The table lists the minimum direct gaps of 11 crystals that contain oxygen, calculated with MS2 in VASP 6.6.1. The geometry of each crystal was taken from a previous relaxation with PBEsol. Unlike the other columns, the mean atomic mass comes from the formula alone and was not calculated.

| crystal | structure | minimum direct gap (eV) | mean atomic mass (u) |
|---|---|---|---|
| TiO2 | I4_1/amd | 2.86 | 26.62 |
| TiO2 | P6_422 | 3.87 | 26.62 |
| ZrTiO4 | Cmmm | 2.68 | 33.85 |
| Ca2ZnCl2O2 | I4/mmm | 3.52 | 35.49 |
| HfTi3O8 | C2/m | 2.32 | 37.51 |
| La2ScAlO6 | I4/m | 3.73 | 44.58 |
| K2TaNbO6 | Pm | 2.38 | 44.80 |
| HfSiO4 | Cmmm | 2.13 | 45.10 |
| Ca2NbBiO6 | Pmm2 | 2.06 | 47.80 |
| CoAgO2 | P6_3/mmc | 1.78 | 49.70 |
| HfTiPb2O6 | P4/mmm | 2.34 | 73.68 |

The minimum direct gap mostly runs against the mean atomic mass: crystals with a higher mean atomic mass generally show a smaller minimum direct gap. Not every pair follows the tendency. La2ScAlO6 has the higher mean atomic mass (44.58 u, compared with 33.85 u for ZrTiO4), yet its minimum direct gap is larger (3.73 eV, compared with 2.68 eV). Although La2ScAlO6 and HfSiO4 are nearly equal in mean atomic mass, 44.58 u against 45.10 u, they differ clearly in minimum direct gap, 3.73 eV against 2.13 eV.